**Table of mean nearest-neighbour distances: crystals that contain scandium**

For 10 crystals that contain scandium, UPET 0.3.1 calculations at the PET-OMat-S level give the mean nearest-neighbour distances shown below. The column of mean atomic mass follows directly from each formula.

```
crystal                mean atomic mass (u)  mean nearest-neighbour distance (Å)
Sc2Ti2O7 (C2/m)                          27                               1.8878
Sc2ZnSnO6 (P-6m2)                        37                               2.0367
Sr2ScVO6 (P4/mmm)                        37                               2.1023
Sc3Ga2N5 (Immm)                          34                               2.1736
ScZnAlC2 (P-4m2)                         32                               2.2233
Sc2InBiN4 (P4/mmm)                       59                               2.3716
ScCoTe (half-Heusler)                    77                               2.6238
ScTaAl2 (Pmn2_1)                         70                               2.6499
NaSc3HgSb3As (R3m)                       89                               2.7782
ScAuGe (P4_2/mmc)                       105                               2.8098
```

By and large, the crystals with the larger mean nearest-neighbour distance are also those with the higher mean atomic mass. Compare ScZnAlC2 with Sc2ZnSnO6. With 2.2233 Å, ScZnAlC2 has the larger mean nearest-neighbour distance (against 2.0367 Å), yet its mean atomic mass of 32 u is lower than the 37 u of Sc2ZnSnO6. Mean nearest-neighbour distance ranges from 1.8878 Å for Sc2Ti2O7 to 2.8098 Å for ScAuGe.